## Crystals of the WC type, calculated lattice parameter a, bulk modulus, c-axis product of resistivity and mean free path and c-axis thermal expansion coefficient at 300 K

Calculations with PBEsol in Quantum ESPRESSO 7.5 were carried out for 7 crystals of the WC type. The table lists the resulting lattice parameter a, bulk modulus, c-axis product of resistivity and mean free path and c-axis thermal expansion coefficient at 300 K.

| crystal | a (Å) | bulk modulus (GPa) | c-axis product of resistivity and mean free path (×10⁻¹⁶ Ω m²) | c-axis thermal expansion coefficient at 300 K (×10⁻⁶/K) |
|---|---|---|---|---|
| LiPd | 2.7460 | 95 | 32.13 | 19.18 |
| LiIr | 2.6376 | 157 | 895.60 | 18.76 |
| MoP | 3.2059 | 239 | 8.99 | 4.96 |
| TaC | 3.0220 | 311 | 9.82 | 6.99 |
| NbN | 2.9340 | 338 | 74.17 | 3.76 |
| IrRu | 2.7056 | 371 | 4.77 | 7.18 |
| MoC | 2.8895 | 374 | 18.44 | 3.39 |

The upper end of the c-axis thermal expansion coefficient at 300 K range was 19.18 ×10⁻⁶/K, for LiPd. The lower end was 3.39 ×10⁻⁶/K, for MoC. In most cases, the crystals with the larger c-axis thermal expansion coefficient at 300 K showed the lower bulk modulus. IrRu and MoP went against this trend. IrRu had the larger c-axis thermal expansion coefficient at 300 K of the two (7.18 ×10⁻⁶/K against 4.96 ×10⁻⁶/K), yet its bulk modulus was higher: 371 GPa against 239 GPa.